The minimum optical phonon frequency, mean nearest-neighbour distance and maximum zone-centre phonon frequency without LO shift in this table came from PBEsol calculations run in the unnamed code, one for each of the 7 crystals that contain bismuth.

\begin{tabular}{lrrrr}
\hline
crystal & structure & min. optical phonon at Γ (cm⁻¹) & mean nearest-neighbour distance (Å) & max. phonon at Γ, no LO shift (cm⁻¹) \\
\hline
AlInBi2 & R-3m & 55 & 2.9779 & 185.5 \\
Ga4Bi3Sb & I4mm & 45 & 2.8748 & 160.4 \\
In3Bi2P & P3m1 & 21 & 2.7251 & 278.6 \\
LaSc2BiO6 & R3 & 95 & 2.1212 & 664.9 \\
NbBiO4 & Cmc2\_1 & -87 & 2.0099 & 856.7 \\
NbBiO4 & I4\_1/a & 71 & 1.9639 & 769.4 \\
SrBiAsO6 & P312 & 107 & 1.9630 & 638.5 \\
\hline
\end{tabular}

- Of all the crystals, AlInBi2 had the largest mean nearest-neighbour distance, 2.9779 Å, and SrBiAsO6 had the smallest mean nearest-neighbour distance, 1.9630 Å.
- We saw mean nearest-neighbour distance run against maximum zone-centre phonon frequency without LO shift in the main, so that a higher maximum zone-centre phonon frequency without LO shift usually went with a smaller mean nearest-neighbour distance.
- NbBiO4 (Cmc2_1) and SrBiAsO6 were among the cases that broke the trend. With 856.7 cm⁻¹, NbBiO4 (Cmc2_1) had a maximum zone-centre phonon frequency without LO shift that was higher than the 638.5 cm⁻¹ of SrBiAsO6, and still its mean nearest-neighbour distance of 2.0099 Å was larger than the 1.9630 Å of SrBiAsO6.

A negative entry in the phonon table was our way of marking an imaginary frequency. We took any such entry to mean the structure was not stable in this form.